### Volume per atom, formation energy and net spin moment per atom for crystals that contain chromium

For 11 crystals that contain chromium I ran PBE+U calculations in VASP. The table gives the resulting volume per atom, formation energy and net spin moment per atom. The mean atomic mass is not computed. I derived it from the formula.

```
crystal      structure  mean atomic mass (u)  volume per atom (Å³)  formation energy (eV/atom)  net moment per atom (μB)
Zn3CrNi3O8        C2/m                 36.81                 10.33                      −1.532                       0.0
Cr4Fe7CoO16      P-4m2                 32.64                 11.14                      −1.915                       0.6
Cr3Fe3O8            Cm                 32.25                 11.18                      −2.045                       0.1
CrAsO4            Pnma                 31.82                 11.91                      −1.950                       0.5
V2Cr2Cu2O11       C2/m                 29.94                 12.15                      −1.721                       0.1
Sr2CaCr2O7        Cmcm                 35.94                 12.40                      −2.693                       0.0
Y3Cr5GeO14          P3                 35.80                 12.45                      −2.706                       0.7
Ba2SrCr3O9          P1                 44.15                 13.34                      −2.570                       0.4
Ba3MgCrO6         C2/c                 53.12                 15.35                      −2.797                       0.2
SrScCrO4          Pnma                 35.51                 16.75                      −2.905                       0.0
RbCrOF3           Pbam                 35.08                 16.83                      −2.644                       0.0
```

There is no obvious link between the volume per atom and the net spin moment per atom in these data. The volume per atom hardly differs between Sr2CaCr2O7 (12.40 Å³) and Y3Cr5GeO14 (12.45 Å³). The net spin moment per atom does: 0.0 μB against 0.7 μB.